# Maximum atomic spin moment and degree of spin polarisation near the Fermi level for a set of crystals that contain silicon

We calculated the maximum atomic spin moment and degree of spin polarisation near the Fermi level of 8 crystals that contain silicon with rSCAN, using VASP. The results are collected in the table. Structural relaxation was done beforehand, with PBEsol. Mind that the mean atomic mass is not calculated here. It is fixed by the chemical formula.

| crystal | structure | max. spin moment of an atom (μB) | mean atomic mass (u) | degree of spin polarisation (%) |
|---|---|---|---|---|
| Nb3Co3SiGe2 | P-62m | 0.742 | 69.87 | 11.9 |
| CrFeSi2 | P2_1 | 1.146 | 41.00 | 43.5 |
| FeCuSi2 | Pmn2_1 | 1.205 | 43.89 | 95.1 |
| Zr2VRu3Si3 | Amm2 | 1.551 | 68.98 | 31.2 |
| CoNiSi | half-Heusler | 1.640 | 48.57 | 65.0 |
| VNi2Pd3SiGe2 | Pm | 1.867 | 73.44 | 6.0 |
| Mn6SiSnC2 | P4/mmm | 2.511 | 50.04 | 28.0 |
| VSiSnC | P3m1 | 2.546 | 52.44 | 41.7 |

For this set of crystals, the mean atomic mass and the maximum atomic spin moment appear to vary independently of each other. Although Nb3Co3SiGe2 and Zr2VRu3Si3 agree closely in mean atomic mass (69.87 u, 68.98 u), they differ clearly in maximum atomic spin moment (0.742 μB, 1.551 μB).